The table below lists the band gaps of 11 crystals that contain chlorine, calculated with SCAN in VASP. All calculations start from structures that had already been relaxed with r2SCAN. Unlike the other columns, the mean atomic mass is not computed but simply read off from the formula.

```
crystal       structure  band gap (eV)  mean atomic mass (u)
SrCl2          fluorite           5.89                 52.84
Rb2KAsClF5         I4mm           4.83                 41.54
Rb2KAsCl5F         I4mm           3.77                 48.12
Cs2SnCl6          Fm-3m           3.15                 66.36
K2SnCl6           Fm-3m           2.90                 45.51
Rb2PdCl6          Fm-3m           1.48                 54.45
Ca4CCl4          I4/mmm           1.11                 34.90
CsRbPdBr3Cl3         C2           0.87                 74.54
Cs4Bi2AsCl3          Cm           0.18                113.09
Cs4Bi3Cl3            Cm           0.00                126.49
K2PbPCl            Cmmm           0.00                 70.36
```

A larger band gap tends to come with a lower mean atomic mass in this table. It does not hold for SrCl2 and Ca4CCl4. Here the crystal with the larger band gap, SrCl2 (5.89 eV against 1.11 eV), is also the one whose mean atomic mass is higher (52.84 u against 34.90 u). On average, the band gap comes to 1.05 eV for the 4 crystals that contain caesium and to 2.85 eV for the remaining ones.